The table below gives the effective electron mass and effective hole mass of 8 crystals of four elements, as calculated with rSCAN in VASP 6.6.1. Before these calculations, the structures were relaxed with a different method, PBEsol.

\begin{tabular}{lrrr}
\hline
crystal & structure & electron mass (mₑ) & hole mass (mₑ) \\
\hline
Al8Sb4As3P & R3m & 0.146 & 0.23 \\
Al8Sb4AsP3 & R3m & 0.269 & 0.24 \\
Al2InAsP2 & P3m1 & 0.344 & 0.26 \\
Sr4GeTe4Se & R3m & 0.288 & 0.55 \\
ZrHf2Pb3O9 & Amm2 & 0.345 & 0.59 \\
Zn2In2CdO6 & R3m & 0.175 & 1.25 \\
Si2GeSnO8 & Imm2 & 0.322 & 1.36 \\
MgCdSn2O6 & R3 & 0.254 & 2.16 \\
\hline
\end{tabular}

Of the crystals in the table, MgCdSn2O6 has the largest effective hole mass, at 2.16 mₑ, and Al8Sb4As3P the smallest, at 0.23 mₑ. The values of the effective electron mass and those of the effective hole mass vary independently of one another, as far as this table shows. Of the crystals listed, 4 contain oxygen. Their mean effective hole mass is 1.34 mₑ, compared with 0.32 mₑ for the others.